Each of the 10 crystals of space group R3m below is given with its product of resistivity and mean free path and elastic constant C33. These were calculated with PBEsol in the unnamed code.

```
crystal  resistivity × mean free path (×10⁻¹⁶ Ω m²)  C33 (GPa)
ZrHfN2                                       12.528      323.4
TaVWC2                                        7.900      492.9
InAuTe2                                      63.972       69.2
NbSiC2                                       13.849      386.1
TaVC2                                        11.094      334.5
TiNbC                                        10.046      273.9
BaZn2Ni                                      12.356       80.2
NbAlC                                        19.437      259.4
TaMoCN                                        9.679      404.2
NbWC                                          8.068      488.4
```

Of these crystals, TaVWC2 has the highest elastic constant C33, at 492.9 GPa. InAuTe2 has the lowest elastic constant C33, at 69.2 GPa. The product of resistivity and mean free path and the elastic constant C33 tend to run opposite. A larger product of resistivity and mean free path usually comes with a lower elastic constant C33.

This does not hold for NbSiC2 and TiNbC. NbSiC2 has the larger product of resistivity and mean free path of the two, 13.849 ×10⁻¹⁶ Ω m² against 10.046 ×10⁻¹⁶ Ω m². Its elastic constant C33 of 386.1 GPa is higher than the 273.9 GPa of TiNbC. For product of resistivity and mean free path, ZrHfN2 and BaZn2Ni are close, at 12.528 ×10⁻¹⁶ Ω m² and 12.356 ×10⁻¹⁶ Ω m². For elastic constant C33 they are far apart, at 323.4 GPa and 80.2 GPa.